## The density and volume per atom of crystals that contain fluorine

We calculated the density and volume per atom of 13 crystals that contain fluorine with PBE in the unnamed code, and the results are listed below. The mean atomic mass is included for reference and follows from the formula alone.

```json
[
  {"crystal": "Na4F (Im-3m)", "density (g/cm³)": 1.4, "mean atomic mass (u)": 22, "volume per atom (Å³)": 25.6},
  {"crystal": "CaB3F4 (Im-3m)", "density (g/cm³)": 2.6, "mean atomic mass (u)": 19, "volume per atom (Å³)": 12.1},
  {"crystal": "Pd3F7 (Cmmm)", "density (g/cm³)": 4.7, "mean atomic mass (u)": 45, "volume per atom (Å³)": 16.1},
  {"crystal": "BaHF (P4/nmm)", "density (g/cm³)": 4.8, "mean atomic mass (u)": 52, "volume per atom (Å³)": 18.2},
  {"crystal": "YOF (R-3m)", "density (g/cm³)": 5.1, "mean atomic mass (u)": 41, "volume per atom (Å³)": 13.4},
  {"crystal": "RuBrF2 (P4mm)", "density (g/cm³)": 5.1, "mean atomic mass (u)": 55, "volume per atom (Å³)": 17.7},
  {"crystal": "CdF2 (rutile)", "density (g/cm³)": 5.2, "mean atomic mass (u)": 50, "volume per atom (Å³)": 16.0},
  {"crystal": "Zn3CdF4 (Pm-3m)", "density (g/cm³)": 5.3, "mean atomic mass (u)": 48, "volume per atom (Å³)": 15.2},
  {"crystal": "CdF2 (P-4m2)", "density (g/cm³)": 5.3, "mean atomic mass (u)": 50, "volume per atom (Å³)": 15.7},
  {"crystal": "Sn4F (Pm-3m)", "density (g/cm³)": 6.3, "mean atomic mass (u)": 99, "volume per atom (Å³)": 25.9},
  {"crystal": "Lu3F2 (P6/mmm)", "density (g/cm³)": 6.9, "mean atomic mass (u)": 113, "volume per atom (Å³)": 27.3},
  {"crystal": "PbF2 (R3m)", "density (g/cm³)": 7.5, "mean atomic mass (u)": 82, "volume per atom (Å³)": 18.0},
  {"crystal": "HfNb3F (Pm-3m)", "density (g/cm³)": 9.2, "mean atomic mass (u)": 95, "volume per atom (Å³)": 17.2}
]
```

Looking down the density column, the largest value belongs to HfNb3F (9.2 g/cm³) and the smallest to Na4F (1.4 g/cm³). On the whole, crystals with a higher density also have a higher mean atomic mass, though not every pair follows this. Not all crystals follow this pattern. The density is higher for Zn3CdF4 (5.3 g/cm³) than for BaHF (4.8 g/cm³), whereas the mean atomic mass of Zn3CdF4 (48 u) is lower than that of BaHF (52 u). Although the atoms of BaHF are heavier than those of Zn3CdF4, BaHF is the less dense of the two. This is because each atom occupies more space, 18.2 Å³ compared with 15.2 Å³. Density is mean atomic mass over volume per atom, so the volume wins out here.